The table below listed the volume per atom and minimum direct gap of 12 crystals that contain silicon, all calculated with AM05 in VASP 6.6.1.

| crystal | structure | volume per atom (Å³) | minimum direct gap (eV) |
|---|---|---|---|
| CdSiAs2 | I-42d | 23.9 | 0.613 |
| SiGe7 | Pmm2 | 22.8 | 0.253 |
| Si3Ge5 | P3m1 | 21.9 | 0.401 |
| SiGe | Pmc2_1 | 21.5 | 0.604 |
| MgSiP2 | I-42d | 20.8 | 1.225 |
| Si7Ge | Pmm2 | 20.4 | 0.590 |
| SiGeO4 | P2_1 | 15.5 | 3.969 |
| SiGeN2O | Cm | 13.0 | 3.927 |
| In2SiGeO7 | Cm | 12.5 | 2.523 |
| Ga2SiGeO7 | Cm | 11.1 | 2.824 |
| Al2SiGeO7 | Cm | 10.5 | 3.760 |
| SiC | P6_3mc | 10.3 | 3.020 |

Of all entries, SiGeO4 had the largest minimum direct gap (3.969 eV) and SiGe7 the smallest minimum direct gap (0.253 eV). As a rule, though not without exceptions, the crystals with the larger volume per atom were those with the smaller minimum direct gap. One exception was SiGeO4. Its volume per atom of 15.5 Å³ was larger than the 11.1 Å³ of Ga2SiGeO7, but its minimum direct gap of 3.969 eV was larger than the 2.824 eV of Ga2SiGeO7. The series Al2SiGeO7 3.760 eV, Ga2SiGeO7 2.824 eV, In2SiGeO7 2.523 eV replaced a single element by the next one down its group, and each replacement lowered the minimum direct gap.